# Band gaps for crystals of space group C2/m

For 11 crystals of space group C2/m I ran MGGAC calculations in VASP 6.6.1. The table shows the resulting band gaps. The structures were relaxed beforehand with HSE06, not with the method used for these values. The mean atomic mass isn't a calculated result. It follows directly from the formula.

| crystal | band gap (eV) | mean atomic mass (u) |
|---|---|---|
| Ba2YTaO6 | 4.291 | 64.05 |
| MgVO2 | 1.898 | 26.81 |
| Ca2ScRuO6 | 0.933 | 32.22 |
| V2Zn2O7 | 2.902 | 31.33 |
| Ba2LaTaO6 | 4.299 | 69.05 |
| Sc2Ge2O7 | 5.478 | 31.56 |
| Ba2TaBiO6 | 2.836 | 76.06 |
| Sr2ScRuO6 | 0.898 | 41.73 |
| LaGa2Ag3O6 | 1.469 | 58.16 |
| Nb2O5 | 3.008 | 37.97 |
| LaYSi2O7 | 5.603 | 36.00 |

I get the largest band gap for LaYSi2O7, 5.603 eV, and the smallest band gap for Sr2ScRuO6, 0.898 eV. As far as I can tell, the mean atomic mass doesn't follow the band gap here, in either direction.